In the table, 14 films with (001) faces appear with their work function and surface energy. Each value was calculated with PBEsol in VASP.

| crystal | crystal structure | film | work function (eV) | surface energy (J/m²) |
|---|---|---|---|---|
| TaMo2(001) | Cmcm | 9.0 Å | 4.596 | 3.1 |
| Fe(001) | bcc | 9.8 Å | 4.034 | 3.0 |
| TiNiGe(001) | Pnma | 10.6 Å | 3.977 | 2.6 |
| OsO2(001) | rutile | 6.4 Å | 4.165 | 2.3 |
| Pd(001) | fcc | 7.7 Å | 5.219 | 1.9 |
| TaGe2(001) | Fddd | 6.7 Å | 4.427 | 1.9 |
| TiN(001) | rock salt | 4.2 Å | 2.626 | 1.6 |
| Pd4S(001) | P-42_1c | 8.3 Å | 4.819 | 1.6 |
| HfGe2(001) | Cmcm | 3.8 Å | 4.448 | 1.5 |
| Si2C3(001) | C2/m | 8.4 Å | 5.362 | 1.2 |
| Al(001) | fcc | 4.0 Å | 4.494 | 1.2 |
| Cd2Au3(001) | C2/m | 4.7 Å | 4.315 | 0.9 |
| In(001) | fcc | 16.4 Å | 3.943 | 0.5 |
| Nb4GaSe8(001) | F-43m | 5.2 Å | 4.880 | 0.5 |

The work function did not follow the surface energy in any clear way here.